We calculated the maximum zone-centre phonon frequency without LO shift and effective electron mass of 7 crystals of four elements with r2SCAN, using the unnamed plane-wave code, and list them in the table.

```
crystal    structure  max. phonon at Γ, no LO shift (cm⁻¹)  electron mass (mₑ)
ZnCdHgS3        Imm2                                 298.0               0.124
MgAg2SnS4      I-42m                                 340.8               0.197
GaCu2BSe4        I-4                                 531.1               0.134
Lu5Y2GaN8     P4/mmm                                 590.5               0.211
BaSn2PbO6       Amm2                                 701.5               0.252
Sr2ScNbO6      Fm-3m                                 860.3               0.622
K2GaBO4        F-43m                                1042.0               0.438
```

Crystals with a higher maximum zone-centre phonon frequency without LO shift tend to have a larger effective electron mass as well. Not every pair fits, however. Compared with MgAg2SnS4, GaCu2BSe4 has the higher maximum zone-centre phonon frequency without LO shift, 531.1 cm⁻¹ against 340.8 cm⁻¹, and still its effective electron mass of 0.134 mₑ is smaller than the 0.197 mₑ of MgAg2SnS4. The mean effective electron mass is 0.437 mₑ for the 3 crystals that contain oxygen and 0.167 mₑ for those that do not.